## Point defects in crystals that contain rubidium: distance to the site's neighbours and change in volume per atom

This screening covers 14 point defects in crystals that contain rubidium. For each crystal, the distance to the site's neighbours and change in volume per atom were computed at the r2SCAN level using the unnamed plane-wave code.

```
crystal     crystal structure                                                               defect  mean distance to neighbours (Å)  change in volume (%)
RbCd4As3                 R-3m                                                              8.33% C                           2.2440                  -2.4
RbLaS2                   R-3m                                            Y-doped, cell of 28 atoms                           2.8048                  -1.6
RbAu                CsCl type                                                             12.5% Ba                           3.3627                  -1.1
RbSn2AsBr2              P-6m2                                            S-doped, cell of 24 atoms                           3.2427                  -1.0
RbIn2Au4               I4/mcm                                           Sr-doped, cell of 28 atoms                           3.3256                  -1.0
RbLuSO                    R3m                                           Cl-doped, cell of 28 atoms                           2.7605                  -0.3
Rb3Cr2Cl9            P6_3/mmc                                           Br-doped, cell of 28 atoms                           2.6044                   1.0
RbZn4As3               P4/mmm                                                             6.25% Ga                           2.5616                   1.1
RbGaSbH                  P3m1                                           Te-doped, cell of 36 atoms                           2.7960                   1.2
Rb2SnCl6                Fm-3m                                           Bi-doped, cell of 36 atoms                           2.5989                   1.5
RbMgF3       cubic perovskite                                                             12.5% Sr                           2.7565                   1.8
Cs2RbF3                  Fmmm  Se-doped, −1.2% biaxial strain in the (110) plane, cell of 30 atoms                           3.2918                   2.5
Rb2MnS2                  Ibam                                           Bi-doped, cell of 30 atoms                           2.8359                   3.9
Rb3As5O9                 P31m                                           Sn-doped, cell of 34 atoms                           2.0787                   4.3
```

- Of all crystals listed, RbAu with 12.5% Ba has the largest distance to the site's neighbours (3.3627 Å). Sn-doped Rb3As5O9 has the smallest distance to the site's neighbours (2.0787 Å).
- Within this set, the distance to the site's neighbours does not follow the change in volume per atom in any evident way.
- Averaged over the 4 crystals that contain arsenic, the distance to the site's neighbours is 2.5318 Å. Averaged over the rest, it is 2.9137 Å.